For 14 crystals of two elements, the mean nearest-neighbour distance and Drude plasma energy were calculated with r2SCAN using the unnamed code. The results are given in the table below.

```
crystal	structure	mean nearest-neighbour distance (Å)	Drude plasma energy (eV)
WP	NiAs type	2.4575	6.09
TaMo	P4/mmm	2.7738	6.67
V5Si	Cmmm	2.5364	3.37
BePd	CsCl type	2.4359	7.27
AlP2	P6/mmm	2.5151	11.20
NaIn2	cubic Laves	3.2482	6.27
Pt3Rh	Cmmm	2.7622	7.97
NbCu	NiAs type	2.4687	2.82
TaAs	WC type	2.6169	1.91
CuPt	I4_1/amd	2.6681	4.40
TaP	WC type	2.5324	2.15
RuB2	P6_3/mmc	1.9622	3.67
Pt2Ge	I4/mmm	2.5370	7.13
AlMo	Cmmm	2.6885	7.10
```

With 11.20 eV, AlP2 showed the highest Drude plasma energy of all entries. At the other end, the Drude plasma energy of TaAs was 1.91 eV. The Drude plasma energy and the mean nearest-neighbour distance did not show any consistent trend with respect to each other in this set. For the 3 crystals that contain tantalum, the Drude plasma energy averaged 3.58 eV. The other crystals averaged 6.12 eV.